Computed surface energy, mean nearest-neighbour distance, band gap and ionisation energy of selected films with (10-11) faces

Listed below are 8 films with (10-11) faces together with their surface energy, mean nearest-neighbour distance, band gap and ionisation energy. All values were obtained from PBEsol calculations performed in VASP 6.6.1.

```
crystal          crystal structure    film  surface energy (J/m²)  mean nearest-neighbour distance (Å)  band gap (eV)  ionisation energy (eV)
SrCd2As2(10-11)              P-3m1   3.4 Å                   0.53                                 2.74           0.77                   3.963
CaZn2Sb2(10-11)              P-3m1  13.6 Å                   0.37                                 2.73           0.23                   3.929
CaZn2P2(10-11)               P-3m1   9.2 Å                   1.04                                 2.45           0.94                   4.825
Li2ZrN2(10-11)               P-3m1  10.0 Å                   2.32                                 1.98           1.23                   3.530
Ga2O3(10-11)                  R-3c   6.2 Å                   0.82                                 1.88           2.79                   7.891
TiO2(10-11)                 P6_222   7.8 Å                   0.28                                 1.81           3.41                   7.914
GaSiO3(10-11)                P-31m  10.1 Å                   1.18                                 1.77           3.19                   6.977
BeF2(10-11)                 P6_222   6.6 Å                   0.61                                 1.51           6.74                   9.380
```

Across the table, the band gap mostly falls as the mean nearest-neighbour distance rises, though not in every case. One case that departs from this is SrCd2As2(10-11), whose mean nearest-neighbour distance of 2.74 Å exceeds the 2.73 Å of CaZn2Sb2(10-11), while its band gap of 0.77 eV is larger than the 0.23 eV of CaZn2Sb2(10-11). The band gap ranges from 0.23 eV for CaZn2Sb2(10-11) to 6.74 eV for BeF2(10-11).